For 11 chlorine-doped crystals, we calculated the maximum gap near the Fermi level, substitution energy and distance to the site's neighbours with PBEsol, using the unnamed plane-wave code. The results are collected in the table that follows.

```
crystal,crystal structure,defect,max. gap near the Fermi level (eV),substitution energy (eV),mean distance to neighbours (Å)
ZnSe2O5,Pbcn,"Cl-doped, cell of 32 atoms",2.0,2.85,2.535
K2TaSbO6,Fm-3m,"Cl-doped, cell of 40 atoms",1.8,4.67,2.306
BiSbTeSe2,–,"Cl-doped, sheet, cell of 35 atoms",0.7,-0.57,3.181
GeSnSeS3,P1,"Cl-doped, cell of 36 atoms",0.7,0.11,2.601
GdTaO4,C2/c,"Cl-doped, cell of 24 atoms",3.4,4.84,2.428
ThO2,I4/mmm,"Cl-doped, −2% biaxial strain in the (001) plane, cell of 24 atoms",3.9,7.09,2.559
MgSb2O6,P4_2/mnm,"Cl-doped, cell of 36 atoms",0.8,3.73,2.386
BaScCuSe3,Cmcm,"Cl-doped, cell of 36 atoms",0.7,0.19,2.752
Na4SeSO8,F222,"Cl-doped, cell of 28 atoms",2.8,1.59,2.682
SiGeO4,Cmmm,"Cl-doped, cell of 24 atoms",2.0,7.08,2.194
MgSiN2,Pna2_1,"Cl-doped, cell of 32 atoms",2.5,5.14,2.294
```

- The substitution energy ranges from -0.57 eV for Cl-doped BiSbTeSe2 up to 7.09 eV for Cl-doped ThO2.
- The substitution energy and the distance to the site's neighbours are broadly linked in an inverse way, in that crystals with a higher substitution energy mostly show a smaller distance to the site's neighbours.
- One exception is Cl-doped ThO2. Its substitution energy of 7.09 eV is higher than the 4.67 eV of Cl-doped K2TaSbO6, but its distance to the site's neighbours, at 2.559 Å, is larger than that of Cl-doped K2TaSbO6, at 2.306 Å.
- The 5 crystals that contain selenium have a mean substitution energy of 0.83 eV, while the rest average 5.42 eV.

These defects carry no charge, and their energies are calculated for atoms exchanged with the pure elements.